Distance to the site's neighbours and change in volume per atom computed for point defects in crystals that contain carbon

Below you will find 7 point defects in crystals that contain carbon, each with its distance to the site's neighbours and change in volume per atom as calculated in VASP with PBE.

```
crystal	crystal structure	defect	mean distance to neighbours (Å)	change in volume (%)
Si6SnC7	R3m	4.76% B	1.97	1.012
MoSi2C3	P3m1	12.5% Sb	2.10	3.470
Ti5C2N3	C2/m	Pb-doped, cell of 30 atoms	2.30	3.784
Zr2CN	R-3m	25% Hf	2.30	-0.982
ZrHf7C8	C2/m	6.25% N	2.33	-0.391
Hf5C2N3	R-3m	Se-doped, cell of 30 atoms	2.57	4.405
Si6SnC	P-42m	4.17% In	2.59	1.604
```

The distance to the site's neighbours ranges from 1.97 Å for Si6SnC7 with 4.76% B up to 2.59 Å for Si6SnC with 4.17% In. In this table the distance to the site's neighbours and the change in volume per atom show no clear relation to each other. A similar distance to the site's neighbours does not guarantee a similar change in volume per atom. Se-doped Hf5C2N3 and Si6SnC with 4.17% In sit at 2.57 Å and 2.59 Å, yet their change in volume per atom values are 4.405 % and 1.604 %.